### Calculated minimum direct gaps of crystals that contain selenium

For 19 crystals that contain selenium, the table gives the minimum direct gaps. These are calculated values, obtained with LDA in VASP. Be aware that the structures were not relaxed with the same method. The relaxation was done earlier with PBEsol. No calculation is behind the mean atomic mass. It is fixed by the composition given in the formula.

| crystal | structure | mean atomic mass (u) | minimum direct gap (eV) |
|---|---|---|---|
| RbLiSe | P4/nmm | 57.13 | 2.30 |
| MgZnSe2 | P3m1 | 61.91 | 1.48 |
| NaInSe2 | R-3m | 73.94 | 1.12 |
| MgPb4Te3Se2 | I-4m2 | 139.38 | 0.57 |
| Si3GeAs4SeO | P1 | 55.15 | 0.63 |
| MgPb3Te2Se2 | R3m | 132.38 | 0.49 |
| Zn5Se2S3 | R3m | 58.10 | 1.32 |
| Mg2Sn2SeS3 | Pm | 57.65 | 0.54 |
| MgZn4Te3Se2 | I-4m2 | 82.66 | 1.04 |
| Cd4Te3Se | Pm | 113.93 | 0.29 |
| AlAgSeS | Cc | 61.47 | 1.33 |
| ScAgSe2 | R3m | 77.69 | 1.27 |
| MgZn3Hg2Se6 | Cm | 91.29 | 0.21 |
| NaLiGa2Se4 | C222_1 | 60.66 | 1.78 |
| Cd4Te3Se | Pmm2 | 113.93 | 0.34 |
| Ge2SnTe2Se | P3m1 | 99.69 | 0.34 |
| Ga5CuSe8 | P-42m | 74.57 | 0.43 |
| Li2H6SeSO10 | P1 | 14.55 | 3.96 |
| ZnBe2CdTe3Se | Cm | 82.20 | 1.50 |

The minimum direct gap spans a range from 0.21 eV for MgZn3Hg2Se6 up to 3.96 eV for Li2H6SeSO10, which mark the smallest and largest values in the set. As a rough rule in this set, the higher the mean atomic mass, the smaller the minimum direct gap, with some pairs breaking the pattern.

The trend does not hold for ZnBe2CdTe3Se compared with Mg2Sn2SeS3. Although ZnBe2CdTe3Se has the higher mean atomic mass, 82.20 u against 57.65 u, its minimum direct gap of 1.50 eV is larger than the 0.54 eV of Mg2Sn2SeS3. If you separate out the 3 crystals that contain lithium, their mean minimum direct gap comes to 2.68 eV. The remaining crystals have a mean of 0.81 eV. Although the mean atomic mass of RbLiSe (57.13 u) nearly matches that of Mg2Sn2SeS3 (57.65 u), the minimum direct gap of RbLiSe is 2.30 eV, well away from the 0.54 eV of Mg2Sn2SeS3.